Table of band gaps: crystals that contain aluminium

Below are calculated values of the band gaps for 14 crystals that contain aluminium. The method throughout was TASK, run in GPAW. Before these calculations, all structures were relaxed with HSE06. The column of mean atomic mass comes from the chemical formula, not from the calculations.

```
crystal                mean atomic mass (u)  band gap (eV)
AlCuO2 (R-3m)                         30.63           2.66
AlAgS2 (P3m1)                         49.74           3.13
AlGaTeS2 (Cc)                         57.69           3.00
AlGaTeS2 (P4_3)                       57.69           3.33
AlGaTeS2 (Pmm2)                       57.69           3.23
AlGaTeS2 (Imm2)                       57.69           2.95
AlInAs2 (P3m1)                        72.91           1.81
AlSb (zinc blende)                    74.37           2.15
AlAgTeSe (I2_12_12_1)                 85.36           2.52
AlCuTe2 (Pmn2_1)                      86.43           0.88
AlCuTe2 (P-4m2)                       86.43           1.79
Zn2AlCuTe4 (I-4)                      91.46           2.21
Zn2AlCuTe4 (Aem2)                     91.46           1.99
AlAgTe2 (I-42d)                       97.51           2.58
```

Where the band gap is larger, the mean atomic mass is mostly lower, though not in every case. Compare AlAgTe2 and AlInAs2. Although AlAgTe2 has the larger band gap (2.58 eV, with 1.81 eV for AlInAs2), its mean atomic mass is higher, at 97.51 u against 72.91 u. AlGaTeS2 (P4_3) and AlCuO2 are a further exception: AlGaTeS2 (P4_3) has the larger band gap (3.33 eV against 2.66 eV), yet its mean atomic mass is higher, at 57.69 u against 30.63 u.